Calculated band gap, ionisation energy and electron affinity of films with (11-20) faces

Below are band gap, ionisation energy and electron affinity for 15 films with (11-20) faces, as obtained from calculations with r2SCAN in VASP 6.6.1. Prior to these calculations, all structures had been relaxed with PBE.

\begin{tabular}{lrrrrr}
\hline
crystal & crystal structure & film & band gap (eV) & ionisation energy (eV) & electron affinity (eV) \\
\hline
YAlN2(11-20) & R3m & 6.8 Å & 1.77 & 3.62 & 1.85 \\
LiMgH3(11-20) & R3c & 9.9 Å & 3.53 & 5.68 & 2.15 \\
BaMgC2O6(11-20) & R-3m & 7.6 Å & 4.37 & 6.73 & 2.36 \\
CaGa2As2(11-20) & R-3m & 4.0 Å & 1.28 & 4.23 & 2.96 \\
MgSiN2(11-20) & R3m & 9.3 Å & 1.94 & 4.93 & 2.99 \\
Si3Sn(11-20) & R3m & 6.1 Å, H-capped & 1.68 & 4.99 & 3.31 \\
AlIn4As3P2(11-20) & R3m & 4.2 Å & 2.06 & 5.59 & 3.53 \\
SnPbSe2(11-20) & R-3m & 8.7 Å & 1.11 & 4.73 & 3.62 \\
AlGaBiSb(11-20) & – & 9 Å, Bi at the surface & 0.77 & 4.61 & 3.84 \\
AlInAsP(11-20) & R3m & 8.2 Å & 1.64 & 5.56 & 3.92 \\
Al5As4P(11-20) & R3m & 8.0 Å & 1.52 & 5.73 & 4.20 \\
MgZn2HgO4(11-20) & P3m1 & 5.0 Å & 1.52 & 5.86 & 4.34 \\
In5As3P2(11-20) & R3m & 6.5 Å & 0.85 & 5.25 & 4.40 \\
LiCoO2(11-20) & R-3m & 8.5 Å & 0.28 & 4.72 & 4.43 \\
Al4InSb5(11-20) & R3m & 6.7 Å & 0.29 & 5.07 & 4.77 \\
\hline
\end{tabular}

Crystals with a larger electron affinity tend to have a smaller band gap. AlIn4As3P2(11-20) and CaGa2As2(11-20) do not follow this tendency. AlIn4As3P2(11-20) has the larger electron affinity (3.53 eV against 2.96 eV), but its band gap is larger (2.06 eV against 1.28 eV). A second exception is MgZn2HgO4(11-20) against AlGaBiSb(11-20): the electron affinity of MgZn2HgO4(11-20) is larger (4.34 eV against 3.84 eV), yet its band gap is larger (1.52 eV against 0.77 eV).